Films that contain oxygen: calculated ionisation energy, electron affinity and band gap

The following data cover 9 films that contain oxygen. For each crystal they give the ionisation energy, electron affinity and band gap, calculated with PBEsol0 in the unnamed code. All calculations start from structures that had been relaxed with PBE.

| crystal | crystal structure | film | ionisation energy (eV) | electron affinity (eV) | band gap (eV) |
|---|---|---|---|---|---|
| Sn3PbO8(010) | Cmmm | 10.4 Å | 8.680 | 6.877 | 1.803 |
| HfTiO4(001) | P2/c | 7.6 Å | 7.989 | 3.193 | 4.796 |
| ZrSO(100) | P4/nmm | 3.6 Å | 7.481 | 3.745 | 3.736 |
| ScAl2InO6(001) | P2_1/c | 7.7 Å | 7.464 | 3.946 | 3.518 |
| La2O3(0001) | P-3m1 | 18.6 Å | 6.885 | 0.809 | 6.076 |
| Ba2ZnMoO6(110) | Fm-3m | 11.6 Å | 6.825 | 2.911 | 3.914 |
| Mg2ZnO3(010) | Immm | 8.6 Å | 6.421 | 1.760 | 4.661 |
| Rh2O3(0001) | R-3c | 18.7 Å | 6.259 | 3.617 | 2.642 |
| In2MoO6(001) | P4_2/mnm | 19.3 Å | 5.893 | 2.802 | 3.091 |

Crystals with a larger electron affinity tend to have a smaller band gap. The trend does not hold for HfTiO4(001) relative to In2MoO6(001). The electron affinity is larger for HfTiO4(001) (3.193 eV) than for In2MoO6(001) (2.802 eV). The band gap of HfTiO4(001) (4.796 eV) is nonetheless larger than that of In2MoO6(001) (3.091 eV).